This table holds formation energy, Young's modulus, density and elastic constant C12 for 9 crystals that contain tungsten, each obtained from PET-MAD-S 1.6 calculations run in UPET 0.3.1.

| crystal | structure | formation energy (eV/atom) | Young's modulus (GPa) | density (g/cm³) | C12 (GPa) |
|---|---|---|---|---|---|
| WTeS6 | P4/mmm | 0.40 | 50.92 | 3.58 | 18.83 |
| WSbAs3 | R-3c | 0.33 | 81.68 | 8.19 | 119.28 |
| W2MoN3 | P3m1 | -0.19 | 181.02 | 11.82 | 132.39 |
| TaNb2AlW4 | P4/mmm | 0.00 | 227.47 | 14.17 | 133.87 |
| TiRuWC | P-6m2 | -0.41 | 273.17 | 11.33 | 135.99 |
| VWCN | R3m | -0.43 | 309.96 | 11.18 | 208.69 |
| ReW7 | P-4m2 | 0.10 | 325.14 | 19.10 | 135.74 |
| Ti4WC2N3 | R3m | -1.31 | 365.74 | 7.41 | 148.93 |
| Ti2W3CN4 | P3m1 | -0.92 | 446.38 | 11.84 | 149.78 |

Where the elastic constant C12 is higher, the Young's modulus is usually higher too. Compare VWCN with Ti4WC2N3: elastic constant C12 208.69 GPa and 148.93 GPa, Young's modulus 309.96 GPa and 365.74 GPa. Here the higher elastic constant C12 comes with the lower Young's modulus.